### Niobium vacancies: computed defect formation energy, outward shift of the neighbours and maximum shift of a host atom

Collected here are the defect formation energy, outward shift of the neighbours and maximum shift of a host atom of 17 niobium vacancies, as obtained from PET-OMat-S calculations in UPET.

| crystal | crystal structure | defect | defect formation energy (eV) | mean outward shift of neighbours (Å) | max. shift of a host atom (Å) |
|---|---|---|---|---|---|
| Nb7Ru | I4/mmm | Nb vacancy (site 1 of 3), cell of 31 atoms | 2.3 | -0.05 | 0.05 |
| TaNb2P3 | Cm | Nb vacancy (site 2 of 4), cell of 35 atoms | 3.7 | -0.03 | 0.06 |
| ScNbSi4 | I4/mmm | Nb vacancy, cell of 23 atoms | 2.2 | -0.03 | 0.04 |
| Nb3Rh | Pm-3n | Nb vacancy, cell of 31 atoms | 2.5 | -0.02 | 0.14 |
| Nb3WSi8 | Immm | Nb vacancy (site 1 of 2), cell of 35 atoms | 4.4 | -0.01 | 0.06 |
| NbCuPd6 | P4/mmm | Nb vacancy, cell of 31 atoms | 3.3 | 0.00 | 0.02 |
| Nb6BiSb | Pm-3 | Nb vacancy, cell of 31 atoms | 1.8 | 0.00 | 0.11 |
| Nb2AsC | P6_3/mmc | Nb vacancy, cell of 31 atoms | 3.2 | 0.01 | 0.08 |
| Ta3Nb2VN6 | P3 | Nb vacancy (3-fold site), cell of 35 atoms | 3.4 | 0.02 | 0.07 |
| TiNb4CN4 | C2/m | Nb vacancy (next to 2 C and 4 N), cell of 29 atoms | 1.3 | 0.02 | 0.16 |
| Na2TaNbO6 | R-3 | Nb vacancy, cell of 39 atoms | 16.6 | 0.03 | 0.46 |
| TaNbN2 | Pmma | Nb vacancy, cell of 31 atoms | 1.1 | 0.06 | 0.07 |
| Hf2TaNbN4 | P3m1 | Nb vacancy, cell of 31 atoms | 1.8 | 0.06 | 0.08 |
| Nb4CN3 | Fmm2 | Nb vacancy (next to 2 C and 4 N), cell of 23 atoms | 4.6 | 0.11 | 0.15 |
| HfNb2O6 | P4_2/mnm | Nb vacancy, cell of 35 atoms | 1.5 | 0.13 | 0.30 |
| NbVC2 | P-6m2 | Nb vacancy, cell of 35 atoms | 4.6 | 0.14 | 0.28 |
| Nb2CN | Pmm2 | Nb vacancy (next to 2 C and 4 N), cell of 31 atoms | 4.8 | 0.16 | 0.17 |

Where the outward shift of the neighbours is larger, the maximum shift of a host atom is mostly larger too. The Nb vacancy in Ta3Nb2VN6 and the Nb vacancy in Nb3Rh run against this tendency: the outward shift of the neighbours of the Nb vacancy in Ta3Nb2VN6 is larger (0.02 Å against -0.02 Å), yet its maximum shift of a host atom is smaller (0.07 Å against 0.14 Å). All defects considered here are neutral. Their energies refer to atoms exchanged with the pure elements.